### Density and formation energy of crystals of four elements

For 8 crystals of four elements, the density and formation energy shown below come from calculations with PBEsol, run in the unnamed code.

```
crystal,density (g/cm³),formation energy (eV/atom)
Ba2SrPb3O9 (Pm),8.000,-1.73
Hf4In2BO (P-3m1),11.478,-0.87
ScGeBiTe4 (I-4m2),6.484,-0.41
Ni3Ru5Si2Ge2 (Pm),9.810,-0.32
CaZn5CdNi5 (P3m1),7.494,-0.12
Cd2Si2Sb3P (C2),5.159,0.03
CdGe2SnP4 (I-4),4.611,0.07
Si4Ge3Sn4C5 (Pm),5.337,0.48
```

Hf4In2BO tops the list for density with 11.478 g/cm³, while CdGe2SnP4 comes last with 4.611 g/cm³. As a rule, the formation energy falls as the density rises in this table. Hf4In2BO and Ba2SrPb3O9 go against this tendency. Hf4In2BO has the higher density (11.478 g/cm³ against 8.000 g/cm³), yet its formation energy is higher than that of Ba2SrPb3O9: -0.87 eV/atom compared with -1.73 eV/atom.